The table below lists the density and lattice parameter c of 12 crystals with the wurtzite structure, all calculated with r2SCAN in GPAW.

```
crystal  density (g/cm³)  c (Å)
WAs                 12.3  8.665
TaAs                10.2  8.227
InS                  4.4  8.209
HgTe                 7.6  7.629
BeTe                 5.0  6.586
WN                  14.1  6.407
RuAs                 7.3  6.381
InN                  6.9  5.721
CdO                  6.6  5.624
GeS                  3.5  5.538
MgO                  2.8  5.037
AlN                  3.3  4.986
```

Most crystals with a higher density also show a larger lattice parameter c, but this holds as a tendency rather than a rule. Compare RuAs with InS. Although RuAs has a higher density (7.3 g/cm³ versus 4.4 g/cm³), its lattice parameter c is smaller (6.381 Å versus 8.209 Å).

The largest lattice parameter c belongs to WAs (8.665 Å), the smallest lattice parameter c to AlN (4.986 Å). Averaged over the 3 crystals that contain arsenic, the lattice parameter c is 7.758 Å. For the remaining crystals the average is 6.193 Å.